**Data brief on single layers: electron affinity and ionisation energy**

Below are the electron affinity and ionisation energy of 11 single layers, each calculated with LDA using CP2K. Before these calculations, all structures were relaxed with PBEsol.

```
crystal    electron affinity (eV)  ionisation energy (eV)
MgH2O2                       0.30                    4.57
AlCoP2S6                     4.03                    4.84
Sb2SeS2                      4.53                    5.28
Sb2S3                        4.42                    5.46
CrPS4                        5.02                    5.59
CoPS4                        4.94                    5.65
Al2TeSe                      3.86                    5.71
Al6Se5S                      3.98                    6.00
MoS3                         5.57                    6.09
ZnGeBr5Cl                    5.65                    7.17
MgGeBr5Cl                    5.83                    7.48
```

Crystals with a larger electron affinity mostly have a higher ionisation energy as well, though not in every case. Sb2SeS2 and Al2TeSe do not fit the tendency. With 4.53 eV against 3.86 eV, Sb2SeS2 has the larger electron affinity, while its ionisation energy of 5.28 eV is lower than the 5.71 eV of Al2TeSe. The tendency also fails for CrPS4 and Al6Se5S. I get 5.02 eV and 3.98 eV for the electron affinity, so CrPS4 has the larger electron affinity, but I get 5.59 eV and 6.00 eV for the ionisation energy, so its ionisation energy is lower. The ionisation energy is highest for MgGeBr5Cl and lowest for MgH2O2, at 7.48 eV and 4.57 eV respectively.